The layer spacing, ionisation energy and band gap of sheets that contain sulfur

The table lists the layer spacing, ionisation energy and band gap of 11 sheets that contain sulfur. All values were calculated with r2SCAN+D3(BJ)-ATM in the unnamed plane-wave code.

<table>
<tr><th>crystal</th><th>form</th><th>layer spacing (Å)</th><th>ionisation energy (eV)</th><th>band gap (eV)</th></tr>
<tr><td>CaBiS2F</td><td>2 layers</td><td>13.7718</td><td>5.0</td><td>0.82</td></tr>
<tr><td>MoSeS</td><td>2 layers</td><td>6.4957</td><td>5.5</td><td>1.33</td></tr>
<tr><td>WS2</td><td>2 layers</td><td>6.2808</td><td>5.5</td><td>1.50</td></tr>
<tr><td>BiSbS3</td><td>2 layers</td><td>9.3384</td><td>6.0</td><td>0.97</td></tr>
<tr><td>GaS</td><td>2 layers</td><td>7.8156</td><td>6.2</td><td>2.40</td></tr>
<tr><td>ZrS3</td><td>2 layers</td><td>8.9706</td><td>6.3</td><td>1.49</td></tr>
<tr><td>ZrHfS4</td><td>3 layers</td><td>5.9074</td><td>6.7</td><td>1.45</td></tr>
<tr><td>V2Pd3S8</td><td>2 layers</td><td>6.5738</td><td>6.9</td><td>1.52</td></tr>
<tr><td>ZrHfSn2S8</td><td>2 layers</td><td>5.9881</td><td>6.9</td><td>1.61</td></tr>
<tr><td>SnS2</td><td>5 layers</td><td>6.0062</td><td>7.0</td><td>1.88</td></tr>
<tr><td>Li3AlGa2S6</td><td>3 layers</td><td>5.1451</td><td>7.1</td><td>2.66</td></tr>
</table>

- In ionisation energy, Li3AlGa2S6 leads the table with 7.1 eV. CaBiS2F comes last with 5.0 eV.
- In most pairs of crystals, the one with the higher ionisation energy also has the larger band gap.
- Check V2Pd3S8 and GaS for yourself. V2Pd3S8 has the higher ionisation energy (6.9 eV, against 6.2 eV for GaS), yet its band gap (1.52 eV) is smaller than that of GaS (2.40 eV).